Films that contain aluminium compared by band gap and surface energy

The band gap and surface energy of 17 films that contain aluminium were calculated with PBEsol, using Quantum ESPRESSO, and are collected in the table.

| crystal | crystal structure | film | band gap (eV) | surface energy (J/m²) |
|---|---|---|---|---|
| Al2CO(11-20) | P-6m2 | 3.5 Å | 2.19 | 1.247 |
| Al5As2P3(11-20) | R3m | 7.9 Å | 1.15 | 0.887 |
| Y2ScAlN4(010) | C2/m | 4.9 Å | 0.56 | 2.445 |
| AlIn5As6(010) | Cm | 6.4 Å | 0.48 | 0.597 |
| AlGa2As2N(100) | I-4m2 | 3.7 Å | 0.44 | 0.545 |
| Al5SbAs4(100) | I-4m2 | 6.1 Å | 0.00 | 0.801 |
| V2ZnAl(110) | P4/mmm | 3.7 Å | 0.00 | 1.963 |
| Al2Cu(10-10) | CdI2 type | 7.4 Å | 0.00 | 1.159 |
| TiAl2Cu(100) | Pmn2_1 | 8.2 Å | 0.00 | 1.762 |
| Li3Al2(0001) | R-3m | 14.0 Å | 0.00 | 2.020 |
| Al2CuAg(110) | P4mm | 5.9 Å | 0.00 | 1.213 |
| AlAs(001) | rock salt | 15.8 Å | 0.00 | 0.510 |
| Al3Cu(010) | C2/m | 8.4 Å | 0.00 | 1.113 |
| Al4CoPtRu2(110) | P4/mmm | 6.3 Å | 0.00 | 2.214 |
| Al3CuRu(110) | I4mm | 4.4 Å | 0.00 | 1.511 |
| ScAl5N6(010) | C2/m | 4.4 Å | 0.00 | 3.839 |
| Al3Ni2Pt(100) | Cmmm | 8.3 Å | 0.00 | 1.560 |

The extremes of surface energy are ScAl5N6(010) with 3.839 J/m² and AlAs(001) with 0.510 J/m². The band gap does not follow the surface energy in any evident way in these data. The mean surface energy is 0.668 J/m² over the 5 crystals that contain arsenic and 1.837 J/m² over the remainder.